## Maximum atomic spin moment, band gap on the k-point mesh and formation energy for a set of crystals of four elements

The maximum atomic spin moment, band gap on the k-point mesh and formation energy listed here for 7 crystals of four elements are calculated values (PBE+U, VASP 6.6.1). A gap below 0.1 eV counts as zero.

```
crystal      structure  max. spin moment of an atom (μB)  gap on the k-point mesh (eV)  formation energy (eV/atom)
Eu2Al6AgSi4       R-3m                               6.7                          0.00                       -0.24
Mn8ZnCo3O16      P-4m2                               3.9                          0.00                       -1.86
Ca2CrCu2O5        Cmmm                               3.5                          0.51                       -2.06
KNa3MnO4           P-1                               3.1                          0.81                       -1.72
Ba2NiMoO6        Fm-3m                               1.8                          2.61                       -2.52
Li2AlNi3O6          C2                               1.7                          0.00                       -1.94
Rb2V2CuO7           Cc                               0.6                          0.91                       -2.14
```

Sorting by band gap on the k-point mesh roughly reverses the order by formation energy, with lower formation energies mostly among crystals of larger band gap on the k-point mesh. An exception: KNa3MnO4 has a larger band gap on the k-point mesh than Li2AlNi3O6 (0.81 eV against 0.00 eV), yet its formation energy is higher (-1.72 eV/atom against -1.94 eV/atom). The highest formation energy belongs to Eu2Al6AgSi4, at -0.24 eV/atom, and the lowest formation energy to Ba2NiMoO6, at -2.52 eV/atom.